Crystals of space group P4/mmm that contain oxygen: Young's modulus and elastic constant C44

In this section I turn to 11 crystals of space group P4/mmm that contain oxygen. Their Young's modulus and elastic constant C44, as listed below, come from calculations with MACE-MPA-0 that I carried out in MACE.

| crystal | Young's modulus (GPa) | C44 (GPa) |
|---|---|---|
| SrSi2PbO6 | 276.6 | 201 |
| KYTi2O6 | 248.8 | 89 |
| Ba3TaSn2O9 | 195.7 | 82 |
| Ba3Hf2TaO9 | 223.9 | 78 |
| Sr2TiNbO6 | 230.5 | 76 |
| Sr2ZrTaO6 | 198.1 | 57 |
| Ba2LaVCu2O8 | 140.8 | 43 |
| SrAl2SnO6 | 137.7 | 35 |
| BaSrCuTeO2 | 82.3 | 26 |
| CaZrSeO2 | 124.5 | 25 |
| Ba2ZnHgO4 | 62.4 | 15 |

The highest Young's modulus in the table belongs to SrSi2PbO6 and the lowest to Ba2ZnHgO4. On the whole, crystals with a higher elastic constant C44 also have a higher Young's modulus, although the rule is not without exceptions. A counterexample: Ba3TaSn2O9 (elastic constant C44 82 GPa, Young's modulus 195.7 GPa) and Sr2TiNbO6 (elastic constant C44 76 GPa, Young's modulus 230.5 GPa). The elastic constant C44 of Ba3TaSn2O9 is higher, yet its Young's modulus is lower. The 5 crystals that contain barium have a mean Young's modulus of 141.0 GPa, the others one of 202.7 GPa.